We calculated the elastic constant C11 and density of 12 crystals of two elements with CHGNet 0.3.0 as implemented in the chgnet package, and the values are collected in the table.

<table>
<tr><th>crystal</th><th>structure</th><th>C11 (GPa)</th><th>density (g/cm³)</th></tr>
<tr><td>Mg3Cd</td><td>Cu3Au type</td><td>41.39</td><td>3.49</td></tr>
<tr><td>InP</td><td>wurtzite</td><td>54.34</td><td>4.58</td></tr>
<tr><td>LiAg</td><td>CsCl type</td><td>34.76</td><td>5.83</td></tr>
<tr><td>LaAs</td><td>rock salt</td><td>93.39</td><td>6.13</td></tr>
<tr><td>LaZn</td><td>CsCl type</td><td>48.04</td><td>6.40</td></tr>
<tr><td>Gd2O3</td><td>R-3c</td><td>208.17</td><td>7.72</td></tr>
<tr><td>GdIn3</td><td>Cu3Au type</td><td>63.42</td><td>8.16</td></tr>
<tr><td>RuGe</td><td>CsCl type</td><td>284.65</td><td>10.17</td></tr>
<tr><td>HgO</td><td>rock salt</td><td>141.98</td><td>11.93</td></tr>
<tr><td>OsSi</td><td>P2_13</td><td>212.50</td><td>13.41</td></tr>
<tr><td>ZrAu2</td><td>I4/mmm</td><td>111.97</td><td>13.86</td></tr>
<tr><td>AlPt3</td><td>Cu3Au type</td><td>235.20</td><td>16.81</td></tr>
</table>

Of the crystals in the table, RuGe had the highest elastic constant C11 (284.65 GPa) and LiAg the lowest elastic constant C11 (34.76 GPa). A tendency was seen for the density to be higher in crystals with a higher elastic constant C11. The trend was broken by RuGe and ZrAu2: although the elastic constant C11 was higher for RuGe (284.65 GPa) than for ZrAu2 (111.97 GPa), the density of RuGe was lower, at 10.17 g/cm³ against 13.86 g/cm³.